This table gives calculated elastic constant C13 and shear modulus for 7 crystals of space group R3m. The calculations used EAM and were run in LAMMPS 22 Jul 2025.

```
crystal      C13 (GPa)  shear modulus (GPa)
CoNi2Pt2        139.96                 58.5
Co3Ni4Pd8Pt     129.26                 57.4
Ni4PdPt2        119.14                 56.5
Fe2Co3Ni2Pt      97.87                 52.0
Fe2CoNi          69.85                 45.2
Al2CuAg          78.45                 35.3
TiAl2Ag          58.06                 24.5
```

Values of the shear modulus extend from 58.5 GPa in the case of CoNi2Pt2 to 24.5 GPa in the case of TiAl2Ag. Crystals with a higher elastic constant C13 generally have a higher shear modulus as well. Compared with Fe2CoNi, Al2CuAg has a higher elastic constant C13 (78.45 GPa versus 69.85 GPa) but a lower shear modulus (35.3 GPa versus 45.2 GPa), contrary to the general pattern. The 4 crystals that contain platinum have a mean shear modulus of 56.1 GPa, compared with 35.0 GPa for the rest.